## Calculated Debye temperature, shear modulus and effective hole mass of elemental crystals

For 6 elemental crystals, we calculated Debye temperature, shear modulus and effective hole mass with r2SCAN, using VASP. The results are given in the following table.

```
crystal	structure	elastic Debye temperature (K)	shear modulus (GPa)	hole mass (mₑ)
C	P6_3/mmc	2278.82	552.0	0.424
C	diamond	2272.27	548.6	0.321
C	Ia-3	2234.25	535.2	0.452
Si	diamond	662.01	69.4	0.224
Si	P6_3/mmc	657.66	68.4	0.264
Ge	P4_32_12	367.43	55.0	0.273
```

The ranking by shear modulus and the ranking by Debye temperature are identical for every crystal in the table. Among the entries, 3 contain carbon. Their mean shear modulus is 545.3 GPa, compared with 64.3 GPa for the rest. Of all entries, Ge shows the lowest shear modulus, 55.0 GPa, and C (P6_3/mmc) the highest, 552.0 GPa.